### Calculated energy above the bulk and mean nearest-neighbour distance, sheets that contain chlorine

The table lists energy above the bulk and mean nearest-neighbour distance for 11 sheets that contain chlorine. We compute all values with PET-OMat-S+D3(BJ) in UPET.

| crystal | form | energy above the bulk (J/m²) | mean nearest-neighbour distance (Å) |
|---|---|---|---|
| CuTe2Cl | 3 layers | 0.483 | 2.44 |
| CuCl | 4 layers | 0.349 | 2.15 |
| NiICl | single layer | 0.331 | 2.53 |
| Zr2BrN2Cl | single layer | 0.303 | 2.36 |
| Ti4BrN4Cl3 | single layer | 0.270 | 2.16 |
| MgCl2 | 4 layers | 0.216 | 2.50 |
| AlAgCl4 | single layer | 0.213 | 2.39 |
| InAgCl4 | 2 layers | 0.207 | 2.56 |
| Cd3Br4Cl2 | 2 layers | 0.196 | 2.72 |
| Cd2HgCl6 | single layer | 0.191 | 2.66 |
| CdCl2 | single layer | 0.191 | 2.66 |

We split the table: 3 crystals contain cadmium and average 0.193 J/m² for the energy above the bulk, the remaining ones 0.296 J/m². We see a general tendency for a larger mean nearest-neighbour distance to go with a lower energy above the bulk. Not every pair follows the pattern. For CuTe2Cl and Ti4BrN4Cl3, the mean nearest-neighbour distances are 2.44 Å and 2.16 Å, so CuTe2Cl has the larger mean nearest-neighbour distance, yet the energies above the bulk are 0.483 J/m² and 0.270 J/m², and the energy above the bulk of CuTe2Cl is the higher one.